### Computed maximum shift of a host atom and maximum atomic spin moment: point defects in crystals that contain sodium

Using VASP with PBEsol, we computed maximum shift of a host atom and maximum atomic spin moment for 12 point defects in crystals that contain sodium. The values follow.

| crystal | crystal structure | defect | max. shift of a host atom (Å) | max. spin moment of an atom (μB) |
|---|---|---|---|---|
| NaLiNb2O6 | R3 | Na vacancy, cell of 39 atoms | 0.08 | 0.067 |
| Na2TaNbO6 | R-3 | Na-on-Ta antisite, cell of 40 atoms | 0.34 | 0.360 |
| NaClO4 | Cmcm | Na vacancy, cell of 35 atoms | 0.07 | 0.066 |
| Na2Ti3Cl8 | R3m | Na vacancy (site 1 of 2), cell of 25 atoms | 0.05 | 0.139 |
| NaNbO3 | R-3 | Nb vacancy, cell of 39 atoms | 0.58 | 0.814 |
| NaI | rock salt | I vacancy, cell of 31 atoms | 0.08 | 0.009 |
| NaAuF4 | I4/mcm | F vacancy, cell of 23 atoms | 0.21 | 0.517 |
| NaAlI4 | Pnma | I vacancy (site 1 of 3), cell of 23 atoms | 0.18 | 0.178 |
| NaH | rock salt | Na vacancy, cell of 31 atoms | 0.17 | 0.037 |
| NaAuO2 | Cmcm | Au vacancy, cell of 31 atoms | 0.33 | 0.323 |
| Na2S | Pnma | Na vacancy (3-fold site), cell of 23 atoms | 0.26 | 0.094 |
| NaMnO2 | P-1 | Mn vacancy, cell of 31 atoms | 0.56 | 3.436 |

The maximum atomic spin moment spans from 0.009 μB for the I vacancy in NaI to 3.436 μB for the Mn vacancy in NaMnO2. Broadly, a crystal with a larger maximum shift of a host atom also has a larger maximum atomic spin moment. This does not hold for the Na vacancy in NaH and the Na vacancy in Na2Ti3Cl8. Although the Na vacancy in NaH has the larger maximum shift of a host atom (0.17 Å against 0.05 Å), its maximum atomic spin moment of 0.037 μB is smaller than the 0.139 μB of the Na vacancy in Na2Ti3Cl8. In a further exception, the maximum shift of a host atom of the Au vacancy in NaAuO2 is larger than that of the F vacancy in NaAuF4, 0.33 Å against 0.21 Å, while its maximum atomic spin moment is smaller, 0.323 μB against 0.517 μB.